### Density of states near the Fermi level, density and volume per atom for a set of crystals of space group R-3m

Using VASP 6.6.1 with PBEsol, the density of states near the Fermi level, density and volume per atom were calculated for 16 crystals of space group R-3m, and the table below gives the values. No calculation is needed for the mean atomic mass, which is given by the formula.

```
crystal    DOS within 0.2 eV of the Fermi level (states/eV per atom)  density (g/cm³)  volume per atom (Å³)  mean atomic mass (u)
Zn2PI                                                          0.247             5.90                20.298                 72.16
AlInO2                                                         0.110             6.24                11.571                 43.45
Fe3Co2O5                                                       0.918             6.49                 9.355                 36.54
Zn3Ga2                                                         0.357             6.77                16.454                 67.12
Al2Fe4Co                                                       0.886             7.12                11.208                 48.04
Ti4WC5                                                         0.245             7.26                 9.963                 43.54
MgSn2Bi2                                                       0.357             7.71                29.279                135.94
NiRuGe4                                                        0.483             7.82                15.934                 75.05
TiMo3N4                                                        0.550             8.38                 9.705                 48.97
NbAg                                                           0.855             9.78                17.051                100.39
TaB2                                                           0.108            11.61                 9.655                 67.52
Ta2V2WC5                                                       0.501            11.77                 9.982                 70.77
ZnAu                                                           0.304            13.96                15.604                131.18
Hf4TaC2N3                                                      0.283            13.97                11.424                 96.10
PtRu3                                                          1.000            15.02                13.768                124.57
Re2W3                                                          0.702            20.05                15.302                184.79
```

Among these crystals, the highest density belongs to Re2W3 (20.05 g/cm³) and the lowest density to Zn2PI (5.90 g/cm³). Where the mean atomic mass is higher, the density is mostly higher too. For Zn2PI and Ti4WC5 the tendency does not hold. With 72.16 u, the mean atomic mass of Zn2PI is higher than the 43.54 u of Ti4WC5, yet its density, 5.90 g/cm³, is lower than 7.26 g/cm³. Since density is mean atomic mass divided by volume per atom, heavier atoms can be offset by a larger volume. This is what happens for Zn2PI, whose volume per atom is 20.298 Å³ against 9.963 Å³ for Ti4WC5, which makes Zn2PI the less dense crystal. For Zn2PI, the mean atomic mass is 72.16 u and the density is 5.90 g/cm³. For Ta2V2WC5, the mean atomic mass is nearly the same at 70.77 u, while the density is clearly different at 11.77 g/cm³. The 3 crystals that contain tungsten have a mean density of 13.03 g/cm³, the others one of 9.29 g/cm³.